## Computed effective hole mass, band gap and mean nearest-neighbour distance for a set of crystals of three elements

For 10 crystals of three elements, the table reports effective hole mass, band gap and mean nearest-neighbour distance as obtained from calculations with LDA. These calculations were carried out in VASP.

| crystal | structure | hole mass (mₑ) | band gap (eV) | mean nearest-neighbour distance (Å) |
|---|---|---|---|---|
| Sc3PO7 | R3m | 2.916 | 4.683 | 1.776 |
| Cd4PbSe5 | Imm2 | 2.585 | 1.209 | 2.636 |
| Mg4ZnO5 | Immm | 2.093 | 3.486 | 2.079 |
| La3NbO7 | Cmcm | 2.058 | 2.831 | 2.135 |
| HfGeO4 | Cmmm | 1.615 | 1.633 | 1.922 |
| NbSbC2 | R3m | 0.497 | 0.347 | 2.087 |
| MgSiAs2 | Pna2_1 | 0.282 | 1.328 | 2.398 |
| B2PN | P-4m2 | 0.245 | 0.353 | 1.717 |
| AlIn3P4 | Cm | 0.243 | 1.155 | 2.439 |
| Cd6TeSe5 | R3 | 0.137 | 0.431 | 2.621 |

At 4.683 eV, the band gap of Sc3PO7 is the largest in the set. At 0.347 eV, that of NbSbC2 is the smallest. In most cases, a larger band gap goes with a larger effective hole mass. A counterexample is found in AlIn3P4 and NbSbC2. With 1.155 eV against 0.347 eV, AlIn3P4 has the larger band gap. With 0.243 mₑ against 0.497 mₑ, its effective hole mass is still smaller than that of NbSbC2. Another exception involves La3NbO7 and Cd4PbSe5. Here La3NbO7 has a larger band gap, 2.831 eV versus 1.209 eV. Its effective hole mass of 2.058 mₑ is still smaller than the 2.585 mₑ of Cd4PbSe5. Crystals that contain oxygen number 4 in this table. Their mean band gap is 3.158 eV, compared with 0.804 eV for the others.